For 10 crystals of space group Amm2, the volume per atom and density were calculated with PET-OMAD-S in UPET, and the results are collected in the following table. The column of mean atomic masses is derived from the formulae and does not depend on the calculations.

| crystal | volume per atom (Å³) | density (g/cm³) | mean atomic mass (u) |
|---|---|---|---|
| Ta2MoCN2 | 11.211 | 12.29 | 82.98 |
| MgScGe2 | 18.789 | 4.74 | 53.63 |
| Nb3Ag2TeS6 | 19.039 | 5.92 | 67.87 |
| In2Cu | 21.394 | 7.59 | 97.73 |
| In2Cu3Au3 | 16.083 | 13.05 | 126.40 |
| Ba2NaCa4LiN2 | 32.365 | 2.53 | 49.29 |
| Mg14SiBi | 22.246 | 2.69 | 36.08 |
| Ag4SiGeSb4 | 23.120 | 7.32 | 101.92 |
| Ta3W3B2P2 | 13.100 | 14.93 | 117.79 |
| Be7HgTe2Se6 | 19.382 | 5.32 | 62.04 |

Crystals with a larger volume per atom tend to have a lower density. Comparison of In2Cu with MgScGe2 shows a departure from this pattern. The volume per atom of In2Cu is larger (21.394 Å³ compared with 18.789 Å³), whereas its density is higher (7.59 g/cm³ compared with 4.74 g/cm³). That In2Cu is denser than MgScGe2, although its atoms occupy more volume, is due to the greater mass of its atoms. On average they weigh 97.73 u, as against 53.63 u in MgScGe2. Another deviation is observed for Ag4SiGeSb4 and Be7HgTe2Se6. Of the two, the larger volume per atom belongs to Ag4SiGeSb4, at 23.120 Å³ against 19.382 Å³, whereas the density of Ag4SiGeSb4 is higher, at 7.32 g/cm³ against 5.32 g/cm³. Ag4SiGeSb4 is the denser of the two even though its volume per atom is larger. The reason lies entirely in the atomic masses: the mean atomic mass of Ag4SiGeSb4 is 101.92 u, against 62.04 u for Be7HgTe2Se6. Of all entries, the volume per atom of Ba2NaCa4LiN2 is the largest, with 32.365 Å³. The volume per atom of Ta2MoCN2 is the smallest, with 11.211 Å³.